On the band gap, ionisation energy and electron affinity of films with (010) faces

In the table that follows, 10 films with (010) faces are listed together with their band gap, ionisation energy and electron affinity, as calculated with PBE+D3(BJ) in VASP. Prior to these calculations, the structures had been relaxed with PBEsol.

| crystal | crystal structure | film | band gap (eV) | ionisation energy (eV) | electron affinity (eV) |
|---|---|---|---|---|---|
| Ba2Sn(010) | Pnma | 11.1 Å | 0.21 | 2.44 | 2.232 |
| Ba2CuO3(010) | Immm | 8.2 Å | 0.65 | 3.05 | 2.404 |
| Cd2SnO4(010) | Pbam | 10.0 Å | 0.73 | 5.88 | 5.155 |
| InTe(010) | C2/m | 4.5 Å | 0.79 | 5.09 | 4.300 |
| SiGeAs2O(010) | Cc | 12.7 Å | 0.87 | 5.16 | 4.294 |
| Al2In2PN3(010) | Cm | 8.8 Å | 0.91 | 5.30 | 4.392 |
| Ga3InP4(010) | Cm | 7.8 Å | 1.25 | 5.31 | 4.061 |
| AlIn2Sb2P(010) | Cm | 4.4 Å | 1.48 | 5.08 | 3.594 |
| SiGeO4(010) | Cmmm | 12.3 Å | 2.22 | 7.75 | 5.531 |
| LiC(010) | Immm | 7.2 Å | 2.60 | 6.16 | 3.556 |

Crystals with a higher ionisation energy tend to have a larger electron affinity as well. Comparison of LiC(010) with InTe(010) shows a departure from this pattern. The ionisation energy of LiC(010) is higher (6.16 eV compared with 5.09 eV), whereas its electron affinity is smaller (3.556 eV compared with 4.300 eV). The electron affinity ranges from 2.232 eV for Ba2Sn(010) to 5.531 eV for SiGeO4(010).